The table lists the volume per atom and density of 16 crystals of space group F222, calculated with PBE in VASP 6.6.1. The mean atomic mass requires no calculation, since it is fixed by the chemical formula.

| crystal | mean atomic mass (u) | volume per atom (Å³) | density (g/cm³) |
|---|---|---|---|
| TiSiO4 | 23 | 16.959 | 2.284 |
| K4NbVAg2S8 | 48 | 28.155 | 2.847 |
| Na4VAlO6 | 22 | 10.605 | 3.469 |
| SrAl3Ga | 48 | 22.349 | 3.541 |
| HfSiO4 | 45 | 18.933 | 3.955 |
| TiNiSi4 | 36 | 13.401 | 4.521 |
| GaIn3Te2Se2 | 103 | 30.431 | 5.643 |
| TiNiSi2Ge2 | 51 | 14.574 | 5.849 |
| ScVGe4 | 64 | 16.551 | 6.462 |
| TaVSi4 | 57 | 13.877 | 6.865 |
| HfNbSi4 | 64 | 15.416 | 6.889 |
| Al4WMo | 65 | 15.443 | 6.949 |
| ZrWSi4 | 65 | 15.116 | 7.093 |
| ScNbSn4 | 102 | 22.294 | 7.606 |
| HfSiGe | 93 | 17.041 | 9.069 |
| Cd2CuAuPb2 | 150 | 23.247 | 10.712 |

Among the entries, the highest density belongs to Cd2CuAuPb2, at 10.712 g/cm³, and the lowest to TiSiO4, at 2.284 g/cm³. A higher mean atomic mass generally goes with a higher density in this set.

Comparing GaIn3Te2Se2 with HfNbSi4 gives a counterexample. The mean atomic mass of GaIn3Te2Se2 (103 u) exceeds that of HfNbSi4 (64 u), while the density of GaIn3Te2Se2 (5.643 g/cm³) is lower than that of HfNbSi4 (6.889 g/cm³). Although its atoms are heavier, GaIn3Te2Se2 is the less dense of the two, because they take up more room, 30.431 Å³ per atom against 15.416 Å³ for HfNbSi4. As density is the mean atomic mass divided by the volume per atom, this accounts fully for the difference.